The following table summarises surface energy and electron affinity for 13 films with (0001) faces. The values were computed in VASP at the LDA level.

| crystal | crystal structure | film | surface energy (J/m²) | electron affinity (eV) |
|---|---|---|---|---|
| LaCl3(0001) | P6_3/m | 10.8 Å | 0.5 | 3.12 |
| LiNbO3(0001) | R-3 | 9.2 Å | 0.4 | 3.00 |
| Te(0001) | P3_121 | 11.9 Å | 0.4 | 5.19 |
| Al2O3(0001) | R-3c | 6.5 Å | 2.0 | 2.07 |
| CdSnO3(0001) | R-3 | 9.9 Å | 0.8 | 4.98 |
| ScInO3(0001) | R-3 | 18.9 Å | 1.4 | 3.47 |
| Ge3N4(0001) | P6_3/m | 6.1 Å | 2.3 | 5.33 |
| Gd2O3(0001) | P-3m1 | 17.3 Å | 1.0 | 3.28 |
| Ag3AuS2(0001) | R32 | 11.0 Å | 0.9 | 5.14 |
| GaP(0001) | R-3m | 6.3 Å | 1.1 | 3.35 |
| Bi(0001) | R-3m | 3.8 Å | 0.3 | 4.47 |
| GaInO3(0001) | R-3 | 9.3 Å | 1.4 | 4.66 |
| KMo3S3(0001) | P6_3/m | 8.8 Å | 1.3 | 4.50 |

For Ge3N4(0001), a surface energy of 2.3 J/m² is obtained, the highest in the table. The lowest, 0.3 J/m², is obtained for Bi(0001). No clear relation between the electron affinity and the surface energy is found in this table. Nearly equal values of the electron affinity are found for Bi(0001) and KMo3S3(0001) (4.47 eV, 4.50 eV), but the surface energy is clearly different (0.3 J/m² against 1.3 J/m²).